# The effective electron mass and band gap of crystals of three elements from calculation

The table lists the effective electron mass and band gap of 7 crystals of three elements, calculated with LDA in SIESTA 5.4.2. The calculations rest on structures relaxed earlier with PBE. The mean atomic mass requires no calculation, since the formula alone fixes it. Band gaps from LDA usually lie below experiment.

| crystal | structure | electron mass (mₑ) | mean atomic mass (u) | band gap (eV) |
|---|---|---|---|---|
| HfZnF6 | Fm-3m | 0.554 | 44.73 | 6.4 |
| Cs3RbF4 | Cmmm | 0.423 | 70.02 | 4.9 |
| ZrSi5N8 | I-4 | 0.989 | 24.55 | 3.1 |
| SnSiO4 | F-43m | 0.505 | 35.13 | 2.6 |
| Rb2SnCl6 | P4/mnc | 0.599 | 55.82 | 2.3 |
| SnC2O6 | C222 | 0.695 | 26.53 | 2.0 |
| Sc2HgS4 | P-42m | 0.277 | 59.82 | 1.4 |

The smallest effective electron mass, 0.277 mₑ, belongs to Sc2HgS4, and the largest, 0.989 mₑ, to ZrSi5N8. Crystals with a larger effective electron mass tend to have a lower mean atomic mass. The trend does not hold for Rb2SnCl6 relative to SnSiO4. The effective electron mass is larger for Rb2SnCl6 (0.599 mₑ) than for SnSiO4 (0.505 mₑ), while the mean atomic mass is higher for Rb2SnCl6 (55.82 u) than for SnSiO4 (35.13 u).